This page collects calculated values of ionisation energy, minimum direct gap and mean nearest-neighbour distance for 8 films with (001) faces. All calculations were carried out in the unnamed plane-wave code with PBE.

\begin{tabular}{lrrrrr}
\hline
crystal & crystal structure & film & ionisation energy (eV) & minimum direct gap (eV) & mean nearest-neighbour distance (Å) \\
\hline
PbSe(001) & rock salt & 12.5 Å & 4.5 & 1.042 & 2.890 \\
KSbSe2(001) & P2/c & 6.3 Å & 4.9 & 1.103 & 2.743 \\
SnO2(001) & rutile & 9.7 Å & 6.5 & 0.507 & 2.025 \\
HfO2(001) & rutile & 9.7 Å & 6.0 & 3.945 & 1.979 \\
MoPbO4(001) & I4\_1/a & 6.2 Å & 7.2 & 3.250 & 1.899 \\
Al2O3(001) & C2/m & 22.0 Å & 6.5 & 2.860 & 1.789 \\
SiO2(001) & – & 8 Å, Si at the surface & 6.8 & 2.433 & 1.703 \\
SiGeO4(001) & P2\_1 & 14.3 Å & 8.1 & 2.788 & 1.654 \\
\hline
\end{tabular}

The ionisation energy is highest for SiGeO4(001) and lowest for PbSe(001), with values of 8.1 eV and 4.5 eV respectively. Taken as a whole, the entries with a higher ionisation energy show a smaller mean nearest-neighbour distance in most cases. A case that does not fit is the comparison of SnO2(001) (ionisation energy 6.5 eV, mean nearest-neighbour distance 2.025 Å) with HfO2(001) (ionisation energy 6.0 eV, mean nearest-neighbour distance 1.979 Å), where the higher ionisation energy is accompanied by a larger mean nearest-neighbour distance.